We calculate Fermi velocity, shear modulus and volume per atom for 6 crystals that contain magnesium with PBE, running VASP 6.6.1, and list the results below.

```
crystal                mean Fermi velocity (×10⁵ m/s)  shear modulus (GPa)  volume per atom (Å³)
MgFeCo2 (Heusler)                                 2.5                   65                  12.3
MgCuSn (half-Heusler)                             9.8                   35                  20.3
MgAl (R-3m)                                      12.0                   28                  19.5
MgAuSn (half-Heusler)                             9.7                   27                  23.0
LiMgBi (half-Heusler)                             6.4                   15                  23.5
LiMgAl (half-Heusler)                             8.9                    6                  20.8
```

Among these crystals, MgFeCo2 shows the highest shear modulus (65 GPa), while LiMgAl shows the lowest (6 GPa). The table shows the volume per atom mostly running against the shear modulus: higher shear modulus, smaller volume per atom. Compare MgCuSn with MgAl: the shear modulus of MgCuSn is higher (35 GPa against 28 GPa), and still its volume per atom is larger, at 20.3 Å³ against 19.5 Å³.